**Summary of surface energy, mean nearest-neighbour distance, density of states near the Fermi level and work function for films with (001) faces that contain tungsten**

The surface energy, mean nearest-neighbour distance, density of states near the Fermi level and work function of 11 films with (001) faces that contain tungsten were calculated with the unnamed plane-wave code at the r2SCAN level and are collected in the table.

| crystal | crystal structure | film | surface energy (J/m²) | mean nearest-neighbour distance (Å) | DOS within 0.2 eV of the Fermi level (states/eV per atom) | work function (eV) |
|---|---|---|---|---|---|---|
| TiW(001) | P2_1/m | 5.1 Å | 2.6 | 2.54 | 1.67 | 3.425 |
| Nb2W(001) | I4/mmm | 19.4 Å | 2.6 | 2.77 | 0.98 | 3.872 |
| W2MoSi6(001) | C2/m | 13.4 Å | 2.9 | 2.54 | 0.34 | 3.982 |
| W(001) | bcc | 11.1 Å | 4.4 | 2.68 | 0.84 | 4.069 |
| AlWO4(001) | P2_1/c | 10.0 Å | 1.4 | 1.85 | 0.41 | 4.203 |
| V4W3(001) | I4/mmm | 10.6 Å | 4.0 | 2.56 | 1.21 | 4.216 |
| WGe(001) | P2_13 | 7.5 Å | 1.8 | 2.52 | 0.47 | 4.314 |
| WMoC(001) | P2_12_12 | 18.1 Å | 3.3 | 2.09 | 0.55 | 4.335 |
| WMo(001) | Imma | 18.0 Å | 3.3 | 2.70 | 0.57 | 4.730 |
| WP(001) | Pnma | 12.5 Å | 2.3 | 2.45 | 0.49 | 4.882 |
| TiIr2WO8(001) | Immm | 9.8 Å | 1.0 | 1.94 | 0.27 | 5.298 |

The highest density of states near the Fermi level belongs to TiW(001) (1.67 states/eV per atom), the lowest density of states near the Fermi level to TiIr2WO8(001) (0.27 states/eV per atom). The mean nearest-neighbour distance generally follows the density of states near the Fermi level: where one is higher, the other is usually larger. The tendency does not hold for TiW(001) against WMo(001): the density of states near the Fermi level is higher for TiW(001) (1.67 states/eV per atom against 0.57 states/eV per atom), whereas its mean nearest-neighbour distance is smaller (2.54 Å against 2.70 Å).